## Lattice parameter a, Poisson's ratio and shear modulus for crystals with the rock-salt structure

The table lists the lattice parameter a, Poisson's ratio and shear modulus of 12 crystals with the rock-salt structure. All values were calculated with PBEsol in ABINIT.

```
crystal  a (Å)  Poisson's ratio  shear modulus (GPa)
LiH      3.980            0.070                   45
VN       4.073            0.285                  172
HfN      4.497            0.253                  172
ZrN      4.554            0.249                  163
HfC      4.610            0.197                  192
MgS      5.185            0.216                   54
MgSe     5.451            0.222                   45
CaS      5.634            0.222                   42
SrS      5.970            0.233                   35
PbSe     6.104            0.263                   30
CsH      6.251            0.203                    7
BaS      6.355            0.261                   26
```

A higher shear modulus usually goes with a smaller lattice parameter a in this table. The trend fails for HfC against LiH. Shear modulus: 192 GPa and 45 GPa. Lattice parameter a: 4.610 Å and 3.980 Å. The lattice parameter a of HfC is larger despite the higher shear modulus. Of all entries, HfC shows the highest shear modulus, 192 GPa. At the other end is CsH, with 7 GPa. Among the 3 crystals that contain nitrogen, the mean shear modulus is 169 GPa. Among the others it is 53 GPa.